# Table of crystals that contain zinc with their mean nearest-neighbour distance, formation energy and density of states near the Fermi level

Below you'll find mean nearest-neighbour distance, formation energy and density of states near the Fermi level for 6 crystals that contain zinc. These are calculated values (PBE+D3, run in CP2K).

| crystal | structure | mean nearest-neighbour distance (Å) | formation energy (eV/atom) | DOS within 0.2 eV of the Fermi level (states/eV per atom) |
|---|---|---|---|---|
| La6ZnSiC2 | P4/mmm | 2.777 | -0.1103 | 0.94 |
| La6ZnSnC2 | P4/mmm | 2.803 | -0.2319 | 0.88 |
| Zn2Au | antifluorite | 2.605 | -0.1456 | 0.36 |
| Zn2Al3 | Immm | 2.742 | 0.0156 | 0.36 |
| La6ZnGeC2 | P4/mmm | 2.784 | -0.1677 | 0.91 |
| Zn2HgSe3 | Immm | 2.651 | -0.3154 | 0.39 |

- Going up in density of states near the Fermi level, the mean nearest-neighbour distance mostly goes up as well: a higher density of states near the Fermi level tends to come with a larger mean nearest-neighbour distance.
- A case that breaks the pattern is La6ZnSiC2. Its density of states near the Fermi level is higher than that of La6ZnSnC2 (0.94 states/eV per atom vs. 0.88 states/eV per atom), and still its mean nearest-neighbour distance is smaller, 2.777 Å against 2.803 Å for La6ZnSnC2.
- Going down the group in La6ZnSiC2 2.777 Å, La6ZnGeC2 2.784 Å, La6ZnSnC2 2.803 Å, the mean nearest-neighbour distance rises with each step.
- The mean nearest-neighbour distance ranges from 2.605 Å for Zn2Au up to 2.803 Å for La6ZnSnC2.